Selenium vacancies: defect formation energy and maximum shift of a host atom

For 15 selenium vacancies, the defect formation energy and maximum shift of a host atom were calculated with PBEsol, using VASP, and are given below.

\begin{tabular}{lrrrr}
\hline
crystal & crystal structure & defect & defect formation energy (eV) & max. shift of a host atom (Å) \\
\hline
GaInSe2 & P4/mmm & Se vacancy (next to 2 Ga and 4 In), cell of 31 atoms & 1.20 & 1.329 \\
Mg2Zn4Te3Se3 & P3m1 & Se vacancy (site 2 of 3), cell of 35 atoms & 3.11 & 0.905 \\
Zn5HgSe6 & Pm & Se vacancy (site 2 of 6), cell of 23 atoms & 3.58 & 0.740 \\
ZnCd3Se2S2 & P3m1 & Se vacancy (next to 4 Cd), cell of 31 atoms & 2.38 & 0.591 \\
Sn4Se3S5 & R3m & Se vacancy, cell of 23 atoms & 1.41 & 0.583 \\
Ge2Sb2Se5 & – & Se vacancy (next to 3 Ge and 3 Sb), sheet, cell of 35 atoms & 2.04 & 0.361 \\
Mg6TeSe3S2 & P3m1 & Se vacancy (site 3 of 3), cell of 47 atoms & 3.96 & 0.332 \\
Al2TeSe & – & Se vacancy, sheet, cell of 35 atoms & 3.60 & 0.330 \\
RuSe2 & Pa-3 & Se vacancy, cell of 23 atoms & 3.97 & 0.328 \\
BiSb3Te3Se3 & – & Se vacancy (next to 1 Bi and 5 Sb), sheet, cell of 19 atoms & 1.85 & 0.273 \\
AlTlSeS & R3m & Se vacancy, cell of 27 atoms & 1.83 & 0.264 \\
Pt2TeSe3 & – & Se vacancy (site 2 of 3), sheet, cell of 23 atoms & 1.72 & 0.214 \\
GaMo4Se8 & F-43m & Se vacancy (3-fold site), cell of 25 atoms & 3.60 & 0.180 \\
Be4TeSe3 & P-43m & Se vacancy, cell of 31 atoms & 4.81 & 0.164 \\
BiSb3Te2Se4 & – & Se vacancy (site 3 of 4), sheet, cell of 19 atoms & 1.31 & 0.144 \\
\hline
\end{tabular}

The maximum shifts of a host atom did not follow the defect formation energies in any clear way. The highest defect formation energy in the table, 4.81 eV, was found for the Se vacancy in Be4TeSe3. The lowest, 1.20 eV, was found for the Se vacancy in GaInSe2. Energies of the defects, all neutral, were given for atoms exchanged with the pure elements.